Calculated density, mean nearest-neighbour distance and effective hole mass of crystals of three elements

We calculated the density, mean nearest-neighbour distance and effective hole mass of 7 crystals of three elements with PBEsol in VASP. The table collects the results.

| crystal | structure | density (g/cm³) | mean nearest-neighbour distance (Å) | hole mass (mₑ) |
|---|---|---|---|---|
| Li4PH | I4_1/a | 1.18 | 1.971 | 1.27 |
| Zn3BeS4 | R3m | 3.85 | 2.233 | 0.42 |
| K2PbF4 | I4/mmm | 3.92 | 2.399 | 0.55 |
| MgAg6Cl8 | Fm-3m | 4.97 | 2.622 | 0.66 |
| Al4Bi2O9 | Pbam | 6.21 | 1.858 | 1.91 |
| ScTlSe2 | R-3m | 6.76 | 2.834 | 0.21 |
| WPbO5 | Pm | 8.05 | 1.932 | 1.93 |

The effective hole mass ranges from 0.21 mₑ for ScTlSe2 to 1.93 mₑ for WPbO5. Crystals with a larger effective hole mass tend to have a smaller mean nearest-neighbour distance. Against this tendency, MgAg6Cl8 has a larger effective hole mass than Zn3BeS4 (0.66 mₑ and 0.42 mₑ) and still a larger mean nearest-neighbour distance (2.622 Å and 2.233 Å).